# Mean nearest-neighbour distance and density computed for crystals of space group I4/mmm

For 19 crystals of space group I4/mmm, the mean nearest-neighbour distance and density were calculated with PET-OMAD-S in UPET 0.3.1 and are given in the table. The mean atomic mass is not a calculated result but follows from the formula.

| crystal | mean nearest-neighbour distance (Å) | density (g/cm³) | mean atomic mass (u) |
|---|---|---|---|
| Au3Pt5 | 2.7955 | 20.75 | 196 |
| Ba2Bi | 3.5877 | 6.20 | 161 |
| TiIr3 | 2.7039 | 18.37 | 156 |
| Hg5Te3S2 | 2.7814 | 9.77 | 145 |
| AgAuSn | 2.7774 | 11.90 | 141 |
| Nb3Au2 | 2.8250 | 12.96 | 135 |
| AlRe2 | 2.6252 | 15.68 | 133 |
| LaCd4 | 2.9181 | 7.85 | 118 |
| ZnPb2N2 | 1.9979 | 9.35 | 102 |
| LaRu2Ge2 | 2.6002 | 8.81 | 97 |
| LuPd2Si2 | 2.5030 | 9.04 | 89 |
| Sc2AlIn5 | 3.0995 | 6.80 | 86 |
| LaScGe | 2.9767 | 5.73 | 85 |
| CsK3I2Cl2 | 3.3741 | 2.96 | 72 |
| NbAl2 | 2.7356 | 5.03 | 49 |
| Mg2Zn | 2.8203 | 3.32 | 38 |
| SrC2 | 1.7536 | 3.35 | 37 |
| Al2InN3 | 2.0209 | 5.86 | 35 |
| Y2Sc2BN5 | 1.9382 | 4.82 | 35 |

Au3Pt5 has the highest density of the table, 20.75 g/cm³, and CsK3I2Cl2 the lowest, 2.96 g/cm³. Crystals with a higher density tend to have a higher mean atomic mass as well.

An exception is AlRe2: its density is higher than that of Ba2Bi (15.68 g/cm³ against 6.20 g/cm³), yet its mean atomic mass is lower (133 u against 161 u). For Ba2Bi, heavier atoms are combined with a lower density than for AlRe2. The explanation lies in the volume per atom, which is 43.17 Å³ for Ba2Bi and only 14.10 Å³ for AlRe2. Crystals that contain gold, 3 in number, have a mean density of 15.20 g/cm³. For the others the mean is 7.68 g/cm³.